### Crystals that contain ruthenium: calculated volume per atom and density

In a series of VASP 6.6.1 calculations with r2SCAN+rVV10, the volume per atom and density were determined for 9 crystals that contain ruthenium, and the table summarizes the outcome. The mean atomic mass listed for each crystal follows from its formula alone and does not come from the calculations.

| crystal | structure | volume per atom (Å³) | density (g/cm³) | mean atomic mass (u) |
|---|---|---|---|---|
| RuO4 | P-43n | 14.1 | 3.88 | 33.01 |
| Ru3Si2 | P-6m2 | 14.5 | 8.21 | 71.88 |
| NbCo2Ru | P4/mmm | 12.7 | 10.18 | 77.96 |
| AlRu2Mo | Heusler | 14.0 | 9.64 | 81.27 |
| TiNbRu2 | Heusler | 15.1 | 9.41 | 85.73 |
| Ru3Ge2 | P-6m2 | 15.4 | 9.68 | 89.69 |
| AlRu7 | Fm-3m | 13.5 | 11.26 | 91.81 |
| HfRu | CsCl type | 16.7 | 13.93 | 139.78 |
| IrRu | P-3m1 | 13.8 | 17.60 | 146.64 |

At the upper end of the density values stands IrRu with 17.60 g/cm³, and at the lower end stands RuO4 with 3.88 g/cm³. A general tendency emerges from the data, in that a higher mean atomic mass is usually found in crystals with a higher density. Not all crystals follow the trend, as NbCo2Ru and TiNbRu2 show. The density is higher for NbCo2Ru (10.18 g/cm³ versus 9.41 g/cm³), but the mean atomic mass of NbCo2Ru, 77.96 u, is lower than that of TiNbRu2, 85.73 u. Although its atoms are heavier, TiNbRu2 is the less dense of the two, because they take up more room: the volume per atom is 15.1 Å³, against 12.7 Å³ for NbCo2Ru. As density is the mean atomic mass divided by the volume per atom, the larger volume accounts for the result.